### Table of band gap and Debye temperature for crystals that contain scandium

r2SCAN calculations in VASP 6.6.1 gave the band gap and Debye temperature listed here for 11 crystals that contain scandium. The mean atomic mass is not a calculated result but follows from the formula.

<table>
<tr><th>crystal</th><th>structure</th><th>band gap (eV)</th><th>elastic Debye temperature (K)</th><th>mean atomic mass (u)</th></tr>
<tr><td>Sc3AlC</td><td>Pm-3m</td><td>0.000</td><td>664</td><td>34.8</td></tr>
<tr><td>YScO3</td><td>Pmn2_1</td><td>2.714</td><td>526</td><td>36.4</td></tr>
<tr><td>ScInO3</td><td>cubic perovskite</td><td>0.000</td><td>419</td><td>41.6</td></tr>
<tr><td>ScSbO3</td><td>R3m</td><td>3.886</td><td>374</td><td>42.9</td></tr>
<tr><td>ScNi</td><td>CsCl type</td><td>0.000</td><td>397</td><td>51.8</td></tr>
<tr><td>Sc2AlN3</td><td>Immm</td><td>0.876</td><td>937</td><td>26.5</td></tr>
<tr><td>ScNiP</td><td>half-Heusler</td><td>0.674</td><td>526</td><td>44.9</td></tr>
<tr><td>Sc3AlGe</td><td>Pm-3m</td><td>0.000</td><td>422</td><td>46.9</td></tr>
<tr><td>YSc2AlN4</td><td>R-3m</td><td>0.560</td><td>775</td><td>32.7</td></tr>
<tr><td>Sc2Au2GeSn</td><td>P-4m2</td><td>0.285</td><td>283</td><td>112.5</td></tr>
<tr><td>ScN</td><td>rock salt</td><td>0.337</td><td>912</td><td>29.5</td></tr>
</table>

Of all entries, Sc2AlN3 has the highest Debye temperature (937 K) and Sc2Au2GeSn the lowest Debye temperature (283 K). Crystals with a higher Debye temperature mostly have a lower mean atomic mass.

ScNiP and ScInO3 are an exception. With 526 K against 419 K, ScNiP has the higher Debye temperature, yet its mean atomic mass of 44.9 u is higher than the 41.6 u of ScInO3. Likewise, Sc3AlGe has a higher Debye temperature than ScSbO3 (422 K against 374 K), yet its mean atomic mass is higher, at 46.9 u against 42.9 u. The 3 crystals that contain nitrogen have a mean Debye temperature of 875 K, the others one of 451 K.